Using PBEsol within GPAW 26.7.0, we calculated the density and minimum direct gap of 7 crystals of four elements. The results are collected in the table.

```
crystal             density (g/cm³)  minimum direct gap (eV)
Li3TaTe2Se2 (Cmm2)             3.95                      2.3
SiGeAs2O (Cc)                  4.35                      0.9
AlInSbP (R3m)                  4.52                      0.2
LaTiNO2 (Imma)                 6.42                      1.0
LaTiNO2 (Pmma)                 6.38                      0.7
CaZrAl2O6 (P4/mmm)             4.77                      2.4
Na2PdBr3Cl (Amm2)              3.84                      0.8
```

Of all entries, LaTiNO2 (Imma) shows the highest density, 6.42 g/cm³, whereas the density of Na2PdBr3Cl, 3.84 g/cm³, is the lowest. No consistent trend connects the density with the minimum direct gap in the present data. Crystals that contain oxygen, 4 in number, show a mean density of 5.48 g/cm³, whereas the others show a mean of 4.10 g/cm³.